What we had here were 17 crystals that contain silver, and for each of them we calculated the volume per atom and bulk modulus with WC, using SIESTA 5.4.2.

\begin{tabular}{lrrr}
\hline
crystal & structure & volume per atom (Å³) & bulk modulus (GPa) \\
\hline
Cs2InAgBr6 & Fm-3m & 32.89 & 29 \\
AgI & zinc blende & 33.59 & 37 \\
AgInTe2 & I-42d & 33.72 & 44 \\
Cu3AgI4 & P-43m & 28.01 & 47 \\
AgAuSn3 & C2 & 23.98 & 56 \\
BaAg2Se2 & I4/mmm & 24.37 & 58 \\
InTlAg2S4 & I-4 & 24.78 & 62 \\
Li2AgF3 & P6\_3/mcm & 10.75 & 68 \\
InAgSe2 & R-3m & 22.16 & 74 \\
InAgSeS & R3m & 20.81 & 78 \\
YAg & CsCl type & 22.81 & 82 \\
Ag3Bi & Cu3Au type & 20.00 & 92 \\
ZnAg3 & Cu3Au type & 16.09 & 119 \\
InCu2Ag & P4/mmm & 15.25 & 123 \\
CuAg3 & Cu3Au type & 15.58 & 130 \\
Cu5Ag3 & I4/mmm & 13.58 & 146 \\
AgAu & P4/mmm & 16.86 & 157 \\
\hline
\end{tabular}

The highest bulk modulus in the table belonged to AgAu (157 GPa), and the lowest bulk modulus belonged to Cs2InAgBr6 (29 GPa). As a tendency rather than a strict rule, the crystals with the higher bulk moduli had the smaller volumes per atom. Take AgAu and Li2AgF3. AgAu had a higher bulk modulus (157 GPa vs. 68 GPa) but a larger volume per atom (16.86 Å³ vs. 10.75 Å³), which went against the trend.

These calculations could not show whether every one of these crystals can actually be made. Some exist only on paper.